Ran 6 crystals of space group R-3m in VASP with PBEsol. The table lists the resulting Fermi velocity and degree of spin polarisation near the Fermi level.

```
crystal,mean Fermi velocity (×10⁵ m/s),degree of spin polarisation (%)
LiVSe2,0.890,100.00
ErNbC2,0.957,89.54
ErVC2,1.009,85.91
ErZrC2,1.269,75.42
VAgSe2,1.540,99.19
MnPd,4.620,52.38
```

The degree of spin polarisation near the Fermi level of LiVSe2 is the highest here, 100.00 %. That of MnPd is the lowest, 52.38 %. Most crystals here follow one pattern. The higher the Fermi velocity, the lower the degree of spin polarisation near the Fermi level. A few break it. Compare VAgSe2 and ErVC2. VAgSe2 has the higher Fermi velocity, 1.540 ×10⁵ m/s against 1.009 ×10⁵ m/s. But its degree of spin polarisation near the Fermi level is higher, 99.19 % against 85.91 %.